The density, minimum optical phonon frequency and effective hole mass given here for 15 crystals that contain oxygen came from PBEsol calculations run in VASP.

\begin{tabular}{lrrr}
\hline
crystal & density (g/cm³) & min. optical phonon at Γ (cm⁻¹) & hole mass (mₑ) \\
\hline
Sc2SiGeO7 (Cm) & 3.824 & 110.73 & 3.02 \\
LiAlO2 (Pna2\_1) & 2.704 & 189.18 & 2.94 \\
TaAsO4 (Cmmm) & 7.366 & -225.14 & 2.06 \\
NaTa2AgO6 (R3) & 8.192 & 36.12 & 2.00 \\
MoPbO4 (I4\_1/a) & 6.917 & 63.73 & 1.31 \\
Li2SnO3 (Cmc2\_1) & 4.186 & 97.39 & 1.27 \\
CaAlNO (Pmc2\_1) & 3.036 & 124.96 & 1.20 \\
Sr2HfSnO6 (P4/m) & 7.052 & 54.98 & 1.11 \\
SiGe3O8 (R-3) & 6.190 & 177.02 & 0.92 \\
MgZnCdO3 (P2\_1/m) & 6.446 & 92.15 & 0.90 \\
ScAlO3 (R3m) & 3.843 & 205.59 & 0.87 \\
LaLuAl2O6 (Fm-3m) & 7.497 & -266.11 & 0.77 \\
HfTiPb2O6 (Imm2) & 9.331 & -59.95 & 0.49 \\
SrTaNO2 (P4mm) & 7.859 & 102.88 & 0.47 \\
HfSn3O6 (P4/mmm) & 7.727 & -172.18 & 0.40 \\
\hline
\end{tabular}

ScAlO3 came out with the highest minimum optical phonon frequency (205.59 cm⁻¹), while LaLuAl2O6 had the lowest (-266.11 cm⁻¹). A higher density tended to go with a lower minimum optical phonon frequency in this table. Not every pair followed it. SrTaNO2 had a higher density than Sr2HfSnO6 (7.859 g/cm³ against 7.052 g/cm³), but a minimum optical phonon frequency of 102.88 cm⁻¹, which was higher than the 54.98 cm⁻¹ of Sr2HfSnO6. Likewise, NaTa2AgO6 had a higher density than TaAsO4, 8.192 g/cm³ compared with 7.366 g/cm³. Its minimum optical phonon frequency, at 36.12 cm⁻¹, was nevertheless higher than the -225.14 cm⁻¹ recorded for TaAsO4. With almost equal densities, 7.859 g/cm³ for SrTaNO2 and 7.727 g/cm³ for HfSn3O6, the two crystals still differed clearly in minimum optical phonon frequency: 102.88 cm⁻¹ against -172.18 cm⁻¹. In the phonon table, imaginary frequencies were written with a negative sign, and any such entry showed that the structure was unstable in this form.